The table lists the effective hole mass, effective electron mass and minimum direct gap of 11 crystals of three elements, as calculated with r2SCAN in VASP. Relaxation of the crystal structures had been carried out with LDA before these calculations.

\begin{tabular}{lrrrr}
\hline
crystal & structure & hole mass (mₑ) & electron mass (mₑ) & minimum direct gap (eV) \\
\hline
GaIn2Sb3 & Imm2 & 0.1 & 0.02 & 0.30 \\
HfGe5N8 & I-4 & 1.1 & 0.25 & 2.16 \\
Sc2SeS2 & I-4m2 & 1.2 & 0.29 & 0.83 \\
BiSeBr & Pnma & 0.6 & 0.30 & 1.96 \\
SrSnS2 & P2\_1/c & 0.2 & 0.31 & 1.53 \\
BiSeCl & Pnma & 0.9 & 0.33 & 2.06 \\
MgGeO3 & R-3 & 2.0 & 0.36 & 5.11 \\
MgSiO3 & C2/m & 2.5 & 0.44 & 5.86 \\
Si3GeO8 & C2/m & 1.2 & 0.48 & 4.98 \\
BaSnS2 & P2\_1/c & 0.4 & 0.74 & 2.14 \\
SiTe2O6 & P2\_1/c & 1.5 & 0.91 & 4.18 \\
\hline
\end{tabular}

With 2.5 mₑ, the effective hole mass of MgSiO3 is the largest in the table. That of GaIn2Sb3, 0.1 mₑ, is the smallest. Crystals with a larger effective hole mass tend to have a larger minimum direct gap as well. The tendency is not followed by Sc2SeS2 and BaSnS2. Although the effective hole mass of Sc2SeS2 is larger (1.2 mₑ against 0.4 mₑ), its minimum direct gap is smaller than that of BaSnS2 (0.83 eV against 2.14 eV). A mean effective hole mass of 1.8 mₑ is found for the 4 crystals that contain oxygen. The others average 0.6 mₑ.